For 12 crystals of space group P4/nmm, the table gives the maximum instantaneous d-shell moment, Sommerfeld coefficient and maximum lasting d-shell moment as calculated with PBEsol+DMFT in w2dynamics 1.1.5 on the bands of Quantum ESPRESSO 7.5. Before these calculations, the structures had been relaxed with another method, r2SCAN. The calculations assume a paramagnet at 600 K.

| crystal | max. instantaneous moment of a d shell (μB) | Sommerfeld coefficient γ (mJ/(K²·mol of atoms)) | max. lasting moment of a d shell (μB) |
|---|---|---|---|
| TaPd | 0.8 | 1.2 | 0.00 |
| CaFeAsF | 1.9 | 2.3 | 0.60 |
| HfTiGe | 1.6 | 2.0 | 0.23 |
| NbMoN | 1.7 | 0.7 | 0.07 |
| WMoSi4 | 1.7 | 0.2 | 0.00 |
| TiCuW | 1.6 | 1.4 | 0.08 |
| TaCrN | 1.9 | 1.0 | 0.02 |
| ZrTiSi | 1.7 | 2.7 | 0.28 |
| Cr4GaIn | 2.4 | 5.9 | 0.95 |
| TiCu | 1.7 | 1.7 | 0.12 |
| TiTaCu | 1.6 | 2.3 | 0.15 |
| TaNi | 1.0 | 1.4 | 0.04 |

On the whole, the Sommerfeld coefficient is larger where the maximum lasting d-shell moment is larger. Compare NbMoN with TaPd. The maximum lasting d-shell moment of NbMoN is larger (0.07 μB against 0.00 μB), while its Sommerfeld coefficient is smaller (0.7 mJ/(K²·mol of atoms) against 1.2 mJ/(K²·mol of atoms)).